### Calculated electron affinity and band gap of films with (100) faces

For 7 films with (100) faces I calculated the electron affinity and band gap with r2SCAN, using GPAW 26.7.0, and the following table sets out the results.

```
crystal          crystal structure             film  electron affinity (eV)  band gap (eV)
Si2Sn(100)                   I-4m2  6.1 Å, H-capped                   3.535           1.18
Si3Ge(100)                  Pmn2_1  3.9 Å, H-capped                   2.544           3.21
Na2TeO3(100)                  Pma2            5.3 Å                   0.895           3.15
CsCSN(100)                    Pnma            7.9 Å                   0.906           4.77
AlIn2SbAs2(100)               Imm2            4.4 Å                   3.686           1.65
MgHg2Te3(100)                I-4m2            9.2 Å                   4.082           1.37
Al2PN(100)                   P-4m2           16.0 Å                   3.962           1.04
```

Where the electron affinity is larger, the band gap is mostly smaller. Not every pair fits. For Si3Ge(100) and Na2TeO3(100) the electron affinity is 2.544 eV and 0.895 eV, the band gap 3.21 eV and 3.15 eV, so Si3Ge(100) has the larger band gap in spite of its larger electron affinity.